Table of volume per atom and net spin moment per atom for crystals of space group I4_1/amd

The volume per atom and net spin moment per atom given here for 8 crystals of space group I4_1/amd came from PBE+U calculations run in VASP.

| crystal | volume per atom (Å³) | net moment per atom (μB) |
|---|---|---|
| Cd2Co2OF6 | 13.05 | 0.000 |
| EuGa2Fe9 | 14.05 | 1.131 |
| TiFe2O4 | 11.49 | 0.000 |
| FeAl2O4 | 10.02 | 0.000 |
| MnPd2O4 | 12.48 | 0.452 |
| GdMnSi2 | 17.25 | 1.264 |
| GdNiCu8Ge2 | 14.00 | 0.614 |
| GdAsO4 | 14.09 | 1.167 |

Although GdNiCu8Ge2 and GdAsO4 were close in volume per atom, at 14.00 Å³ and 14.09 Å³, their net spin moments per atom of 0.614 μB and 1.167 μB were clearly apart. A larger volume per atom tended to go with a larger net spin moment per atom in this table.

Not every pair followed it. Cd2Co2OF6 had a larger volume per atom than MnPd2O4 (13.05 Å³ against 12.48 Å³), but a net spin moment per atom of 0.000 μB, which was smaller than the 0.452 μB of MnPd2O4. The 3 crystals that contain gadolinium averaged 1.015 μB in net spin moment per atom, while all other crystals averaged 0.317 μB.